Listed here are 12 point defects in crystals that contain silicon together with their change in volume per atom and distance to the site's neighbours. All values were obtained from SevenNet-l3i5 calculations carried out in SevenNet 0.13.0.

| crystal | crystal structure | defect | change in volume (%) | mean distance to neighbours (Å) |
|---|---|---|---|---|
| SiO2 | C2 | B-doped, cell of 24 atoms | -4.5 | 1.475 |
| TiSi2 | Fddd | Mo-doped, cell of 36 atoms | -0.2 | 2.676 |
| SiGe3 | R-3m | Ga-doped, +1% biaxial strain in the (0001) plane, cell of 32 atoms | 0.0 | 2.467 |
| TaSi2SnC2 | Imm2 | 10% N | 0.3 | 1.899 |
| GdRu2Si2 | I4/mmm | 25% Au | 2.2 | 2.522 |
| Ni2Si3 | P6_3/mmc | Al-doped, cell of 30 atoms | 2.4 | 2.508 |
| Si3Ge | P3m1 | 11.1% Ga | 2.4 | 2.440 |
| WSiGe | I4mm | 11.1% In | 2.5 | 2.752 |
| Si3C | P3m1 | 11.1% P | 3.3 | 2.325 |
| Si3N4 | I-43d | Ce-doped, cell of 56 atoms | 3.3 | 2.191 |
| AlCo4SiO8 | F-43m | Sn-doped, cell of 28 atoms | 5.0 | 2.089 |
| SnSiO4 | Cmmm | Cl-doped, cell of 24 atoms | 6.6 | 2.172 |

Within this set, the change in volume per atom does not follow the distance to the site's neighbours in any recognizable way. Among these crystals, Cl-doped SnSiO4 shows the largest change in volume per atom (6.6 %), while B-doped SiO2 shows the smallest (-4.5 %).